**Calculated longitudinal speed of sound, density, maximum zone-centre phonon frequency without LO shift and Debye temperature of crystals of space group P4/mmm**

Using UPET at the PET-OMat-S level, we calculated the longitudinal speed of sound, density, maximum zone-centre phonon frequency without LO shift and Debye temperature of 17 crystals of space group P4/mmm. The results are tabulated below.

```
crystal    longitudinal speed of sound (km/s)  density (g/cm³)  max. phonon at Γ, no LO shift (cm⁻¹)  elastic Debye temperature (K)
Pb4TeSe2S                                 3.0              7.7                                   174                         171.19
BaGa4Au3                                  3.0              9.3                                   160                         164.62
BaSrPCl                                   4.1              3.8                                   182                         244.62
TiTaW2                                    4.1             14.9                                   247                         209.10
Mn2Pd5Pt                                  4.3             11.5                                   208                         289.43
CsMg4P3                                   4.6              2.6                                   351                         298.47
Ca2SnPCl3                                 4.7              2.9                                   234                         276.98
FeCo6Sb                                   4.8              9.3                                   272                         402.05
NaLiCl2                                   4.9              2.1                                   227                         345.18
MnFe6Pt                                   5.0             10.1                                   292                         378.52
TaVIr2                                    5.0             17.1                                   277                         358.09
TaVCo2                                    5.0             11.1                                   252                         348.34
Mn2Ni5Pt                                  5.3             10.4                                   275                         429.82
Ta2SiN                                    5.3             11.9                                   491                         350.78
NbZn2Ni9                                  5.7              8.9                                   268                         437.69
Al5Ni4Pt                                  5.7              7.5                                   352                         412.69
YScN2                                     8.2              5.1                                   507                         703.41
```

Crystals with a higher maximum zone-centre phonon frequency without LO shift generally have a higher longitudinal speed of sound as well, although the trend is not without exceptions. For CsMg4P3 and TaVCo2 the pattern is reversed: CsMg4P3 has the higher maximum zone-centre phonon frequency without LO shift (351 cm⁻¹ vs 252 cm⁻¹) but the lower longitudinal speed of sound (4.6 km/s vs 5.0 km/s). YScN2 tops the table for maximum zone-centre phonon frequency without LO shift with 507 cm⁻¹, while BaGa4Au3 comes last with 160 cm⁻¹.